**Table of density of states near the Fermi level and substitution energy for sulfur-doped crystals**

We consider 16 sulfur-doped crystals. Their density of states near the Fermi level and substitution energy were calculated with SIESTA at the PBE level and are listed below.

```
crystal    crystal structure                     defect  DOS within 0.4 eV of the Fermi level (states/eV per atom)  substitution energy (eV)
PdSe2                   Pa-3  S-doped, cell of 24 atoms                                                       0.56                      0.13
Zr6CN3                    R3  S-doped, cell of 30 atoms                                                       0.53                      1.09
W2C                    P-31m  S-doped, cell of 27 atoms                                                       0.52                      2.63
Ta2AlMoN2               P4mm  S-doped, cell of 24 atoms                                                       0.45                      2.42
PdTeSe                  P3m1  S-doped, cell of 27 atoms                                                       0.44                      0.14
HfTi2N3                 P2/m  S-doped, cell of 24 atoms                                                       0.42                      2.97
BaPtP                  P2_13  S-doped, cell of 24 atoms                                                       0.41                     -0.14
AlWMo2N4                  Cm  S-doped, cell of 24 atoms                                                       0.38                     -0.86
Zr2NbN3                P-3m1  S-doped, cell of 24 atoms                                                       0.37                      2.59
MoB2                P6_3/mmc  S-doped, cell of 48 atoms                                                       0.31                      6.24
Zr4CN3                  Cmmm  S-doped, cell of 32 atoms                                                       0.30                      2.14
ScNbB4                  Pmmm  S-doped, cell of 24 atoms                                                       0.27                      3.80
Zr4C3N                  R-3m  S-doped, cell of 32 atoms                                                       0.19                      1.66
Sc5PN4                  R-3m  S-doped, cell of 40 atoms                                                       0.18                      1.32
ZrHf2C3                 Immm  S-doped, cell of 30 atoms                                                       0.16                     -0.92
Mg6SnPbO2              Fm-3m  S-doped, cell of 30 atoms                                                       0.16                      3.01
```

For this set, the substitution energy and the density of states near the Fermi level appear to be unrelated. S-doped HfTi2N3 and S-doped Mg6SnPbO2 have nearly the same substitution energy (2.97 eV and 3.01 eV) but clearly different densities of states near the Fermi level: 0.42 states/eV per atom and 0.16 states/eV per atom.

Only neutral defects are treated, and the exchange of atoms is taken with respect to the pure elements.